Listed here are 11 crystals that contain barium together with their formation energy, volume per atom and density, as calculated in VASP at the PBE level. The mean atomic mass given for each crystal follows from its formula alone. Measured volumes are generally a little smaller than those from PBE, so measured densities tend to be slightly higher.

```
crystal       structure  formation energy (eV/atom)  mean atomic mass (u)  volume per atom (Å³)  density (g/cm³)
BaAu4S6            R-3m                     −0.3016                101.60                33.750              5.0
BaScInSi2          Cmmm                     −0.3138                 70.66                25.219              4.7
Ba2SnPbAs2I2       Pmm2                     −0.6989                125.53                51.090              4.1
BaLi2SnSe4      P-42_1m                     −0.9346                 73.23                30.640              4.0
Ba4SnPb3S8           P1                     −1.3320                 96.63                31.485              5.1
BaGe2PbO6        P4/mmm                     −1.6762                 58.58                12.229              8.0
BaSrIn2O5            Cm                     −2.0680                 59.40                16.986              5.8
BaMgMnO3           Imm2                     −2.2274                 44.09                13.849              5.3
Ba2CeNbO6        P4/mmm                     −2.9767                 60.37                16.191              6.2
Ba2LaTi3O8       P4/mmm                     −3.0406                 48.94                13.613              6.0
BaSrZrTiO6         Pmmm                     −3.2056                 46.00                13.715              5.6
```

There is a broad tendency for the formation energy and the mean atomic mass to rise together, with some exceptions. BaScInSi2 does not follow this pattern: its formation energy is higher than that of Ba4SnPb3S8 (−0.3138 eV/atom against −1.3320 eV/atom), yet its mean atomic mass is lower (70.66 u against 96.63 u). The highest formation energy here belongs to BaAu4S6 (−0.3016 eV/atom), and the lowest to BaSrZrTiO6 (−3.2056 eV/atom).